### Table of Fermi velocity and formation energy for crystals that contain tungsten

Below are the Fermi velocity and formation energy of 9 crystals that contain tungsten. All values come from PBE calculations run in VASP 6.6.1.

| crystal | mean Fermi velocity (×10⁵ m/s) | formation energy (eV/atom) |
|---|---|---|
| TaWC (P3m1) | 6.6 | -0.366 |
| W2Mo (CdI2 type) | 7.6 | -0.003 |
| TaCoW (P3m1) | 3.0 | 0.283 |
| W3Mo (Cmmm) | 7.3 | 0.004 |
| HfWCN (P3m1) | 3.6 | -0.612 |
| VWB2 (Pmm2) | 3.9 | -0.139 |
| AgW2 (Fmmm) | 5.0 | 0.430 |
| CrWCN (R3m) | 4.0 | -0.082 |
| TiTaW (P3m1) | 3.0 | 0.302 |

AgW2 has the highest formation energy, 0.430 eV/atom, while HfWCN has the lowest, -0.612 eV/atom. The formation energy and the Fermi velocity show no clear relation in this table. The 3 crystals that contain carbon have a mean formation energy of -0.353 eV/atom, the others one of 0.146 eV/atom.